# Computed electronic permittivity and band gap for crystals that contain fluorine

This table gives calculated electronic permittivity and band gap for 6 crystals that contain fluorine. The calculations used LDA and were run in VASP. All structures had been relaxed with PBEsol before these calculations.

```
crystal  structure  electronic relative permittivity  band gap (eV)
Tl2SiF6      Fm-3m                               2.7            4.7
Cs2PdF6      Fm-3m                               2.4            2.1
CsKPdF6      F-43m                               2.4            2.2
CaF2      fluorite                               2.3            7.1
CaMgF4      P4/mmm                               2.3            6.1
MgF2      fluorite                               2.1            6.1
```

The band gap is largest for CaF2 (7.1 eV) and smallest for Cs2PdF6 (2.1 eV). As a rule, a larger band gap comes with a lower electronic permittivity here, with some exceptions. Tl2SiF6 and Cs2PdF6 run the other way. The band gap of Tl2SiF6, at 4.7 eV, is larger than the 2.1 eV of Cs2PdF6, yet the electronic permittivity of Tl2SiF6 is higher, at 2.7 against 2.4.